For 14 elemental crystals, we calculated the elastic constant C33 and volume per atom with r2SCAN, using VASP. The results are collected in the table below.

| crystal | structure | C33 (GPa) | volume per atom (Å³) |
|---|---|---|---|
| Fe | hcp | 659 | 9.879 |
| Co | hcp | 393 | 10.577 |
| Al | hcp | 144 | 15.948 |
| Si | I4_1/amd | 171 | 15.209 |
| Pd | hcp | 272 | 15.050 |
| La | P6_3/mmc | 50 | 37.428 |
| Pd | P6_3/mmc | 266 | 15.004 |
| Te | P3_121 | 61 | 36.114 |
| Cd | I4/mmm | 141 | 22.254 |
| In | P6/mmm | 90 | 26.991 |
| Te | P3_221 | 60 | 36.136 |
| Hf | hcp | 209 | 22.235 |
| Ag | P6_3/mmc | 169 | 17.341 |
| S | P3_121 | 121 | 27.373 |

The elastic constant C33 ranges from 50 GPa for La to 659 GPa for Fe. Crystals with a larger volume per atom mostly show a lower elastic constant C33, although not every pair need follow this. Compare Hf and Al. Hf has the larger volume per atom, 22.235 Å³ against 15.948 Å³, yet the elastic constant C33 of Hf, at 209 GPa, is higher than the 144 GPa of Al.